This table holds electron affinity and minimum direct gap of 12 single layers. Each value is an HSE06 result from VASP 6.6.1. Structures come from an earlier relaxation with LDA.

| crystal | electron affinity (eV) | minimum direct gap (eV) |
|---|---|---|
| Sb2Te3 | 4.0 | 1.19 |
| Sb2S3 | 4.8 | 1.33 |
| Ge2SeS | 3.0 | 1.45 |
| Bi3SbTe6 | 4.2 | 1.55 |
| WMoTe4 | 3.4 | 1.73 |
| Zr2PtSnS8 | 5.0 | 1.81 |
| ZrSe2 | 4.9 | 1.85 |
| Bi2S3 | 5.0 | 2.04 |
| HfSe2 | 4.8 | 2.21 |
| Sc2TeSe2 | 4.3 | 2.31 |
| PbO | 1.7 | 3.67 |
| ZrSnO4 | 4.7 | 4.89 |

4.89 eV for ZrSnO4 is the largest minimum direct gap listed. The smallest is 1.19 eV, for Sb2Te3. In this table, electron affinity and minimum direct gap show no clear relation. Mean minimum direct gap: 1.36 eV for the 3 crystals that contain antimony, 2.44 eV for the others.